The table lists the band gaps of 14 crystals of space group I-4, calculated with LDA in GPAW 26.7.0. Before these calculations, all structures were relaxed with PBEsol. The column for mean atomic mass is derived from the formula and does not depend on the calculations.

| crystal | band gap (eV) | mean atomic mass (u) |
|---|---|---|
| TiSi5N8 | 2.666 | 21.45 |
| ZrSi5N8 | 3.254 | 24.55 |
| HfSi5N8 | 3.329 | 30.78 |
| ZrHfSiGeO8 | 4.108 | 41.54 |
| ZnGa2S4 | 2.252 | 47.58 |
| Ga2CdS4 | 2.065 | 54.30 |
| MgZnCd2S4 | 1.631 | 55.34 |
| AgAuRe2O8 | 1.009 | 67.10 |
| CuAg2AsSe4 | 0.000 | 83.76 |
| Tl2CuAgS4 | 0.000 | 88.55 |
| Ga2HgSe4 | 0.862 | 93.70 |
| Ga4InSb5 | 0.000 | 100.25 |
| MgGaInTe4 | 1.105 | 102.75 |
| CdCu2GeTe4 | 0.000 | 102.82 |

Crystals with a higher mean atomic mass tend to have a smaller band gap. Comparing MgGaInTe4 with CuAg2AsSe4 gives a counterexample. The mean atomic mass of MgGaInTe4 (102.75 u) exceeds that of CuAg2AsSe4 (83.76 u), while the band gap of MgGaInTe4 (1.105 eV) is larger than that of CuAg2AsSe4 (0.000 eV). Likewise, ZrHfSiGeO8 has a higher mean atomic mass than TiSi5N8 (41.54 u and 21.45 u, respectively), while the band gap of ZrHfSiGeO8 (4.108 eV) is larger than that of TiSi5N8 (2.666 eV). Along TiSi5N8 2.666 eV, ZrSi5N8 3.254 eV, HfSi5N8 3.329 eV, where one element descends its group in the periodic table, every step raises the band gap. For the 4 crystals that contain silicon, the band gap averages 3.339 eV. The other crystals average 0.892 eV.